Overview of minimum optical phonon frequency and minimum direct gap in crystals that contain lead

The values of minimum optical phonon frequency and minimum direct gap shown here for 12 crystals that contain lead come from r2SCAN+rVV10 calculations carried out in VASP. The mean atomic mass was worked out from the formula of each crystal, not from the calculations.

| crystal | mean atomic mass (u) | min. optical phonon at Γ (cm⁻¹) | minimum direct gap (eV) |
|---|---|---|---|
| GePbC2 (P-6m2) | 75.96 | -275.7 | 0.39 |
| ScPbPBr2 (P-6m2) | 88.59 | -69.0 | 1.32 |
| HgPbS2 (R3m) | 117.98 | 18.4 | 1.30 |
| Pb2Bi2Se5 (P-3m1) | 136.36 | 24.4 | 0.73 |
| In2Pb2Se5 (P-3m1) | 115.43 | 26.9 | 0.74 |
| PbSe (P4/nmm) | 143.09 | 49.9 | 0.91 |
| PbS (P4/nmm) | 119.63 | 57.7 | 1.11 |
| PbI2 (CdI2 type) | 153.67 | 59.2 | 2.59 |
| PbIBr (P3m1) | 138.00 | 63.9 | 2.76 |
| SnPbO2 (P4mm) | 89.48 | 101.8 | 2.01 |
| CdPbO2 (P4mm) | 87.90 | 111.5 | 1.88 |
| PbF2 (fluorite) | 81.73 | 123.3 | 5.03 |

On the whole, crystals with a higher minimum optical phonon frequency also have a larger minimum direct gap, though the trend is not strict. One exception is In2Pb2Se5 against ScPbPBr2: In2Pb2Se5 has the higher minimum optical phonon frequency (26.9 cm⁻¹ against -69.0 cm⁻¹), yet its minimum direct gap is smaller, at 0.74 eV compared with 1.32 eV. The minimum optical phonon frequency ranges from -275.7 cm⁻¹ for GePbC2 up to 123.3 cm⁻¹ for PbF2. Where a phonon frequency in the table is negative, it is really imaginary, so the structure in question is not stable in this form.